## Crystals that contain bismuth: effective hole mass, band gap and density

For 7 crystals that contain bismuth, we calculate the effective hole mass, band gap and density with PBEsol, running the calculations in VASP 6.6.1, and collect the results in the table below.

| crystal | structure | hole mass (mₑ) | band gap (eV) | density (g/cm³) |
|---|---|---|---|---|
| InBiS2 | P3m1 | 0.55 | 1.0 | 4.505 |
| CsBiF4 | R-3m | 1.84 | 4.6 | 5.925 |
| Li4TaNbVBiO12 | R3 | 2.06 | 1.6 | 6.002 |
| TaBi2SbO8 | P2/c | 0.99 | 2.4 | 7.464 |
| Al4GaBi3O12 | R3 | 2.51 | 2.5 | 7.822 |
| GaBiO3 | R-3c | 0.93 | 2.4 | 9.360 |
| Bi2SeO2 | I4/mmm | 0.47 | 0.4 | 9.633 |

The largest effective hole mass belongs to Al4GaBi3O12 (2.51 mₑ) and the smallest to Bi2SeO2 (0.47 mₑ). Crystals with a larger band gap mostly have a larger effective hole mass as well. Compare TaBi2SbO8 with Li4TaNbVBiO12. The band gap is larger for TaBi2SbO8, 2.4 eV against 1.6 eV, and still the effective hole mass of TaBi2SbO8 is smaller: 0.99 mₑ against 2.06 mₑ.

With PBEsol, band gaps typically turn out smaller than those found by measurement. Calculations like these say nothing about whether each crystal can be made, and some of the crystals are purely theoretical.